The following table gives the densities of states near the Fermi level of 13 crystals of space group P2_13. The values are results of PBE calculations carried out in CP2K 2026.2. Structural relaxation preceded these calculations and was done with PBEsol. The column of mean atomic mass derives from the formula alone, not from the calculations.

```
crystal  DOS within 0.2 eV of the Fermi level (states/eV per atom)  mean atomic mass (u)
AlPt                                                         0.162                 111.0
NiSi                                                         0.336                  43.4
NiGe                                                         0.392                  65.7
MnGe                                                         0.395                  63.8
MgPt                                                         0.400                 109.7
ZnPt                                                         0.401                 130.2
MnSi                                                         0.533                  41.5
ReSi                                                         0.642                 107.1
MoGe                                                         0.718                  84.3
AlCo                                                         0.759                  43.0
FeGe                                                         0.798                  64.2
HfSn                                                         0.815                 148.6
AlFe                                                         0.815                  41.4
```

The mean atomic mass hardly separates NiSi (43.4 u) from AlCo (43.0 u), yet the density of states near the Fermi level does, at 0.336 states/eV per atom and 0.759 states/eV per atom. Ordering the crystals by mean atomic mass does not bring the density of states near the Fermi level into any recognisable order. For the 3 crystals that contain platinum, the mean density of states near the Fermi level comes to 0.321 states/eV per atom. The remaining crystals average 0.620 states/eV per atom.